## Calculated maximum atomic spin moments of crystals of space group Cm

The table below lists the maximum atomic spin moments of 7 crystals of space group Cm, as calculated with rSCAN in VASP 6.6.1. These calculations start from structures that had already been relaxed with PBEsol. The mean atomic mass given in the table is not a result of the calculations but follows directly from the formula.

```
crystal,max. spin moment of an atom (μB),mean atomic mass (u)
TiNb2VSe8,1.718,76.37
GdGa3O6,6.746,46.24
Co2NiRu,1.918,69.41
TiNb2VS8,1.535,45.09
TiNb2VO8,1.756,34.38
Ni2PdPt2,0.912,122.79
MnCdPI,3.788,81.31
```

The mean atomic mass and the maximum atomic spin moment show no discernible correlation here. Of the crystals listed, GdGa3O6 has the largest maximum atomic spin moment, at 6.746 μB, and Ni2PdPt2 the smallest maximum atomic spin moment, at 0.912 μB. No regular progression of the maximum atomic spin moment is seen when a single element is replaced by heavier members of its group: TiNb2VO8 1.756 μB, TiNb2VS8 1.535 μB, TiNb2VSe8 1.718 μB.